Crystals of space group P3m1, with density of states near the Fermi level, volume per atom and density

Each of the 8 crystals of space group P3m1 in this table has its density of states near the Fermi level, volume per atom and density given, calculated with PBEsol in Quantum ESPRESSO 7.5.

| crystal | DOS within 0.2 eV of the Fermi level (states/eV per atom) | volume per atom (Å³) | density (g/cm³) |
|---|---|---|---|
| TiAl | 0.864 | 16.3 | 3.80 |
| Ga4As3N | 0.084 | 19.7 | 5.44 |
| Ru3SiGe4 | 0.706 | 17.5 | 7.39 |
| HfTiC2 | 0.104 | 13.3 | 7.83 |
| Al3NiCuPt | 0.251 | 13.0 | 8.50 |
| HfTiCrN3 | 0.371 | 9.7 | 9.12 |
| HfV2CN2 | 0.576 | 9.6 | 9.22 |
| Co2Ni2GePb | 0.920 | 12.9 | 11.03 |

The volume per atom ranges from 9.6 Å³ for HfV2CN2 up to 19.7 Å³ for Ga4As3N. Crystals with a higher density mostly have a smaller volume per atom. TiAl and Ga4As3N are one counterexample. The density of Ga4As3N (5.44 g/cm³) is higher than that of TiAl (3.80 g/cm³), but the volume per atom of Ga4As3N (19.7 Å³) is larger than that of TiAl (16.3 Å³). Compared with TiAl, Ga4As3N has more volume per atom and still the higher density. That follows from its heavier atoms, 65 u on average against 37 u, since density is mean atomic mass divided by volume per atom. Mean volume per atom: 10.9 Å³ for the 3 crystals that contain hafnium, 15.9 Å³ for all others.